Calculated band gap, elastic constant C33 and elastic constant C13 of crystals that contain zinc

Calculations with vdW-DF-C09 in SIESTA gave the band gap, elastic constant C33 and elastic constant C13 of 7 crystals that contain zinc. The table shows the results.

| crystal | band gap (eV) | C33 (GPa) | C13 (GPa) |
|---|---|---|---|
| ScZnGe (P-62m) | 0.000 | 142 | 67.4 |
| ZnNiBi2 (P-3m1) | 0.000 | 122 | 54.7 |
| Zn2TeSe (P3m1) | 0.708 | 119 | 42.8 |
| Sc2Zn2S5 (P-3m1) | 1.232 | 84 | 26.8 |
| Li2ZnSnS4 (I-42m) | 1.657 | 59 | 35.2 |
| Zn2AsI (R3m) | 0.495 | 56 | 17.7 |
| ZnCl2 (R-3m) | 4.409 | 39 | 15.1 |

In most cases, a higher elastic constant C33 comes with a smaller band gap. Sc2Zn2S5 and Zn2AsI go against this trend. Sc2Zn2S5 has the higher elastic constant C33 of the two, 84 GPa against 56 GPa. Yet its band gap is larger: 1.232 eV against 0.495 eV.